## Crystals of space group P6_3/mmc compared by density and volume per atom

Given: the density and volume per atom of 19 crystals of space group P6_3/mmc, as calculated with r2SCAN in the unnamed code. The mean atomic mass is not a calculated result. It follows from the formula.

```
crystal,density (g/cm³),mean atomic mass (u),volume per atom (Å³)
KI,2.48,83.00,55.6
RbBr,2.66,82.69,51.6
Sr3Y,3.02,87.94,48.3
KBr,2.21,59.50,44.8
Sn,5.57,118.71,35.4
CaSe,3.10,59.52,31.9
CsScCl3,3.25,56.84,29.0
Sc,2.76,44.96,27.0
NaCl,1.80,29.22,26.9
Mg,1.78,24.30,22.6
Sc2Al,3.04,38.96,21.3
Ga,6.47,69.72,17.9
Ag,10.35,107.87,17.3
Mo,10.00,95.95,15.9
Hf2O,13.34,124.33,15.5
Ti3Si,4.61,42.92,15.4
ZrB,5.71,51.02,14.8
CuF,5.06,41.27,13.5
HfH3,9.71,45.38,7.8
```

Crystals with a higher density mostly have a smaller volume per atom. Sr3Y and Mg go against it. Although the density of Sr3Y (3.02 g/cm³) is higher than that of Mg (1.78 g/cm³), its volume per atom (48.3 Å³) is larger than the 22.6 Å³ of Mg. Why is Sr3Y denser than Mg despite its larger volume per atom? Its atoms are heavier on average, 87.94 u against 24.30 u, and density is mean atomic mass divided by volume per atom. At 55.6 Å³, the volume per atom of KI is the largest. At 7.8 Å³, that of HfH3 is the smallest. Compare Sr3Y (density 3.02 g/cm³, volume per atom 48.3 Å³) with Sc2Al (density 3.04 g/cm³, volume per atom 21.3 Å³): close in density, clearly apart in volume per atom.